**Poisson's ratio, basal-plane Drude plasma energy and elastic constant C44 of crystals of space group P4/mmm that contain carbon**

For 9 crystals of space group P4/mmm that contain carbon, the Poisson's ratio, basal-plane Drude plasma energy and elastic constant C44 were calculated with PBEsol. The calculations were done in the unnamed code. The table shows the results.

| crystal | Poisson's ratio | basal-plane Drude plasma energy (eV) | C44 (GPa) |
|---|---|---|---|
| ZrHfC2 | 0.204 | 3.25 | 164 |
| HfTiC2 | 0.204 | 3.46 | 169 |
| Zr2Hf2C | 0.304 | 3.89 | 66 |
| ZrVC2 | 0.214 | 4.16 | 165 |
| HfTiAsC | 0.238 | 4.66 | 73 |
| HfTiPC | 0.226 | 4.93 | 89 |
| ZrHfAsC | 0.239 | 5.50 | 74 |
| HfNbC2 | 0.202 | 5.87 | 181 |
| TiNbC2 | 0.200 | 5.89 | 191 |

The elastic constant C44 and the Poisson's ratio seem to move in opposite directions. There may be exceptions to this. Comparing ZrVC2 and ZrHfC2 shows an exception. The elastic constant C44 is higher for ZrVC2 (165 GPa) than for ZrHfC2 (164 GPa). The Poisson's ratio, however, is higher for ZrVC2 (0.214) than for ZrHfC2 (0.204).